Summary of maximum atomic spin moments in crystals that contain tellurium

Using the unnamed code with HSE03, we computed maximum atomic spin moments for 7 crystals that contain tellurium. The values follow. Structures were relaxed beforehand with rVV10. Unlike the other columns, the mean atomic mass follows from the formula alone.

| crystal | structure | mean atomic mass (u) | max. spin moment of an atom (μB) |
|---|---|---|---|
| ReTeSe | P-3m1 | 131 | 0.9 |
| V2Sn2TeSeS6 | P3m1 | 62 | 1.6 |
| TaVSn2TeSeS6 | P3m1 | 72 | 1.6 |
| V2Ge2Te5 | P-3m1 | 98 | 2.1 |
| TaFeTe2Se2 | P-6m2 | 108 | 2.8 |
| TiFeTe4 | P2/m | 102 | 3.0 |
| TaMnTe2Se2 | P-6m2 | 108 | 3.8 |

Sorting by the mean atomic mass gives no clear trend in the maximum atomic spin moment. The largest maximum atomic spin moment belongs to TaMnTe2Se2 (3.8 μB), the smallest to ReTeSe (0.9 μB). For the 3 entries that contain vanadium, the mean maximum atomic spin moment comes to 1.8 μB, compared with 2.6 μB for the rest.